### Films with (100) faces that contain chlorine: surface energy, band gap and electron affinity

The following values are calculated, not measured: surface energy, band gap and electron affinity for 6 films with (100) faces that contain chlorine, obtained with r2SCAN in the unnamed plane-wave code.

| crystal | crystal structure | film | surface energy (J/m²) | band gap (eV) | electron affinity (eV) |
|---|---|---|---|---|---|
| K2Na3Cl5(100) | I4/mmm | 6.3 Å | 0.3 | 4.82 | 1.306 |
| SrCl2(100) | Pnnm | 9.9 Å | 0.3 | 5.74 | 2.033 |
| SrBiClO2(100) | Cmcm | 11.4 Å | 1.0 | 2.08 | 4.064 |
| Na4MgTe2Cl2(100) | I4/mmm | 8.8 Å | 0.2 | 1.99 | 2.560 |
| SmClO(100) | P4/nmm | 3.9 Å | 0.3 | 0.97 | 5.557 |
| LaClO(100) | P4/nmm | 4.1 Å | 0.5 | 5.17 | 2.035 |

K2Na3Cl5(100) shows the smallest electron affinity (1.306 eV), and SmClO(100) the largest (5.557 eV). The band gap and the electron affinity broadly move in opposite directions. Crystals with a larger band gap mostly have a smaller electron affinity. An exception is SrCl2(100): its band gap (5.74 eV) is larger than that of K2Na3Cl5(100) (4.82 eV), yet its electron affinity (2.033 eV) is larger than that of K2Na3Cl5(100) (1.306 eV).